The table lists density of states near the Fermi level, net spin moment per atom and degree of spin polarisation near the Fermi level for 11 crystals of three elements, all calculated with TPSS in VASP 6.6.1. Before these calculations, all crystal structures had been relaxed with PBEsol.

\begin{tabular}{lrrrr}
\hline
crystal & structure & DOS within 0.2 eV of the Fermi level (states/eV per atom) & net moment per atom (μB) & degree of spin polarisation (\%) \\
\hline
FeCo3Si4 & R3 & 0.546 & 0.13 & 66.45 \\
FePb2N2 & I4/mmm & 0.501 & 0.64 & 4.18 \\
Mg2Co3O5 & I-4m2 & 0.370 & 0.79 & 8.42 \\
Pr3InN & Pm-3m & 2.807 & 1.36 & 80.12 \\
Mg2Cu3O5 & I-4m2 & 0.691 & 0.15 & 35.96 \\
Fe3RuSn4 & R3 & 0.758 & 0.58 & 59.04 \\
Fe2CoNi & Pmmm & 0.934 & 1.82 & 55.00 \\
CoNi2Ru & P-6m2 & 1.330 & 0.67 & 34.91 \\
MnInO3 & P6\_3/mmc & 0.166 & 0.78 & 19.70 \\
DyPtBi & half-Heusler & 2.554 & 1.62 & 93.34 \\
Co3Cu3Pt2 & P-4m2 & 1.039 & 0.77 & 65.91 \\
\hline
\end{tabular}

The highest density of states near the Fermi level in the table belongs to Pr3InN (2.807 states/eV per atom), the lowest density of states near the Fermi level to MnInO3 (0.166 states/eV per atom). As a rule, though with exceptions, the degree of spin polarisation near the Fermi level is higher in crystals whose density of states near the Fermi level is higher. Not every pair follows the tendency. The density of states near the Fermi level of CoNi2Ru is higher than that of FeCo3Si4 (1.330 states/eV per atom versus 0.546 states/eV per atom), while its degree of spin polarisation near the Fermi level of 34.91 % is lower than the 66.45 % of FeCo3Si4. Among the 3 crystals that contain oxygen, the mean density of states near the Fermi level comes to 0.409 states/eV per atom, while the others have a mean of 1.309 states/eV per atom.